This table covers 16 crystals that contain platinum. The maximum atomic spin moment and Poisson's ratio shown for each were calculated with PBE, with VASP 6.6.1 as the code. Keep in mind that these calculations say nothing about whether each crystal can actually be made. Some are known only on paper.

```json
[
  {"crystal": "MnPtSi", "structure": "half-Heusler", "max. spin moment of an atom (μB)": 3.25, "Poisson's ratio": 0.403},
  {"crystal": "MnPtAs", "structure": "half-Heusler", "max. spin moment of an atom (μB)": 3.81, "Poisson's ratio": 0.429},
  {"crystal": "Fe2Ni9Pt", "structure": "P-3m1", "max. spin moment of an atom (μB)": 2.93, "Poisson's ratio": 0.301},
  {"crystal": "AlCoAgPt", "structure": "P4mm", "max. spin moment of an atom (μB)": 1.08, "Poisson's ratio": 0.389},
  {"crystal": "DyPtBi", "structure": "half-Heusler", "max. spin moment of an atom (μB)": 4.67, "Poisson's ratio": 0.324},
  {"crystal": "Fe3Co2Pt", "structure": "P4/mmm", "max. spin moment of an atom (μB)": 2.86, "Poisson's ratio": 0.312},
  {"crystal": "CoNiPt2", "structure": "Pmmm", "max. spin moment of an atom (μB)": 1.95, "Poisson's ratio": 0.297},
  {"crystal": "FeNiPtMo", "structure": "P4mm", "max. spin moment of an atom (μB)": 2.84, "Poisson's ratio": 0.285},
  {"crystal": "Al2CoPt", "structure": "P4/mmm", "max. spin moment of an atom (μB)": 0.78, "Poisson's ratio": 0.334},
  {"crystal": "MnPtSb", "structure": "half-Heusler", "max. spin moment of an atom (μB)": 3.87, "Poisson's ratio": 0.379},
  {"crystal": "Mn2NiPt", "structure": "I4/mmm", "max. spin moment of an atom (μB)": 3.71, "Poisson's ratio": 0.341},
  {"crystal": "FePt3", "structure": "Cu3Au type", "max. spin moment of an atom (μB)": 3.21, "Poisson's ratio": 0.330},
  {"crystal": "Ni2PtTeO6", "structure": "R3", "max. spin moment of an atom (μB)": 1.54, "Poisson's ratio": 0.354},
  {"crystal": "Fe3Pt", "structure": "Cu3Au type", "max. spin moment of an atom (μB)": 2.72, "Poisson's ratio": 0.420},
  {"crystal": "Co2PdPt", "structure": "Pmmm", "max. spin moment of an atom (μB)": 1.91, "Poisson's ratio": 0.292},
  {"crystal": "TiAl2Pt", "structure": "Heusler", "max. spin moment of an atom (μB)": 1.36, "Poisson's ratio": 0.331}
]
```

The highest Poisson's ratio in the table belongs to MnPtAs (0.429), and the lowest to FeNiPtMo (0.285). The maximum atomic spin moment does not follow the Poisson's ratio in any obvious way here. If we take only the 4 crystals that contain manganese, the mean Poisson's ratio is 0.388. For the rest it is 0.331. FePt3 and TiAl2Pt have nearly the same Poisson's ratio (0.330 and 0.331), but clearly different maximum atomic spin moments: 3.21 μB for FePt3 and 1.36 μB for TiAl2Pt.